Computed mean nearest-neighbour distance and density for a set of crystals of two elements

Here we compare 12 crystals of two elements in terms of their mean nearest-neighbour distance and density. The values were computed with LDA, using SIESTA 5.4.2.

```
crystal             mean nearest-neighbour distance (Å)  density (g/cm³)
BiH3 (ReO3 type)                                  2.066            4.987
Si5C (P3m1)                                       2.118            2.575
Si9C (I-4m2)                                      2.236            2.488
RuS2 (Pa-3)                                       2.247            6.342
IrP4 (Immm)                                       2.351            7.063
Si5Sn3 (R3m)                                      2.435            4.152
CrMo (Cmmm)                                       2.549            9.333
YPt5 (P6/mmm)                                     2.701           16.970
WMo (Cmmm)                                        2.704           15.158
AgPt (Pmmn)                                       2.719           16.318
CdAu3 (Cu3Au type)                                2.883           17.228
PbS (NiAs type)                                   2.953            7.760
```

- Of the crystals in the table, PbS has the largest mean nearest-neighbour distance, at 2.953 Å, and BiH3 the smallest, at 2.066 Å.
- On the whole, the mean nearest-neighbour distance is larger in crystals whose density is higher, although not in every case.
- A counterexample is provided by YPt5 and PbS. With a density of 16.970 g/cm³, YPt5 lies above PbS at 7.760 g/cm³, but its mean nearest-neighbour distance, at 2.701 Å, is smaller than the 2.953 Å found for PbS.
- For BiH3 and Si9C, the density values are 4.987 g/cm³ and 2.488 g/cm³, respectively, so BiH3 has the higher density. Its mean nearest-neighbour distance of 2.066 Å is nevertheless smaller than the 2.236 Å of Si9C, which again goes against the tendency.

As a rule, LDA slightly underestimates volumes, which makes the calculated densities slightly too high.